The table below lists maximum zone-centre phonon frequency without LO shift, band gap, formation energy and mean nearest-neighbour distance for 10 crystals of four elements, all calculated with r2SCAN+D3(BJ) in the unnamed plane-wave code.

```
crystal             max. phonon at Γ, no LO shift (cm⁻¹)  band gap (eV)  formation energy (eV/atom)  mean nearest-neighbour distance (Å)
AlAgSeS (R3m)                                        556          0.224                     -0.6717                                2.309
CuCNO (P6_3mc)                                      2418          1.777                     -0.1595                                1.344
Ca2LuTaO6 (P4/mmm)                                   868          0.930                     -3.2329                                2.135
H2SeC4N (P2_1/c)                                    3215          2.948                      0.1080                                1.282
H5C5N3O (P-1)                                       3589          2.525                     -0.1976                                1.145
LuBiS2O (P4/nmm)                                     537          1.003                     -1.9410                                2.441
InPSe2S2 (C2)                                        544          2.147                     -0.4605                                2.179
Ba2YSbO6 (Fm-3m)                                     770          4.864                     -3.0172                                2.207
Ti2AlCuO6 (R3)                                       736          1.123                     -2.8415                                1.895
TiCd2SiO6 (Fm-3m)                                    930          1.187                     -2.3059                                1.950
```

Sorting by maximum zone-centre phonon frequency without LO shift mostly sorts by mean nearest-neighbour distance in reverse: crystals with a higher maximum zone-centre phonon frequency without LO shift generally show a smaller mean nearest-neighbour distance. The trend breaks for Ca2LuTaO6 and Ti2AlCuO6. With 868 cm⁻¹ against 736 cm⁻¹, the maximum zone-centre phonon frequency without LO shift of Ca2LuTaO6 is higher, while its mean nearest-neighbour distance of 2.135 Å is larger than the 1.895 Å of Ti2AlCuO6. The 3 crystals that contain carbon have a mean maximum zone-centre phonon frequency without LO shift of 3074 cm⁻¹, against 706 cm⁻¹ for the rest.